## Computed band gap and volume per atom for crystals of space group P2

For 19 crystals of space group P2, the table gives the band gap and volume per atom. The calculations used LDA as implemented in SIESTA. The mean atomic mass is not a calculated result. It follows from the formula.

| crystal | band gap (eV) | volume per atom (Å³) | mean atomic mass (u) |
|---|---|---|---|
| Ti2Al5Ni | 0.000 | 14.61 | 36.2 |
| Sc2TaNbO8 | 3.649 | 11.21 | 41.0 |
| ZnCdMo2O8 | 2.107 | 11.24 | 41.5 |
| ZrHfTiNbO8 | 0.000 | 12.85 | 44.9 |
| ZrHfTiMoO8 | 0.000 | 12.70 | 45.1 |
| MgCdWMoO8 | 2.507 | 11.41 | 45.4 |
| ScTa2AlO8 | 3.559 | 10.50 | 46.8 |
| Y2TaNbO8 | 3.445 | 11.74 | 48.3 |
| MgZnW2O8 | 3.054 | 10.59 | 48.8 |
| AlCuW2O8 | 0.837 | 10.05 | 48.9 |
| ZrHfNbMoO8 | 0.000 | 13.19 | 48.9 |
| TiTaVSi6 | 0.000 | 13.28 | 49.8 |
| MgCdW2O8 | 3.027 | 11.46 | 52.7 |
| ZnCdW2O8 | 2.811 | 11.32 | 56.1 |
| InCuW2O8 | 0.664 | 11.20 | 56.2 |
| Si4GeSn3 | 0.000 | 25.00 | 67.6 |
| TeSe | 0.000 | 27.80 | 103.3 |
| AuPdSn6Bi2 | 0.000 | 24.91 | 143.4 |
| AgAuSn6Bi2 | 0.000 | 25.56 | 143.5 |

The volume per atom tends to be smaller in crystals whose band gap is larger. Y2TaNbO8 and AlCuW2O8 go against this tendency. The band gap of Y2TaNbO8 is larger (3.445 eV against 0.837 eV), yet its volume per atom is larger (11.74 Å³ against 10.05 Å³). The mean volume per atom is 25.16 Å³ over the 3 crystals that contain tin and 12.82 Å³ over the remaining ones.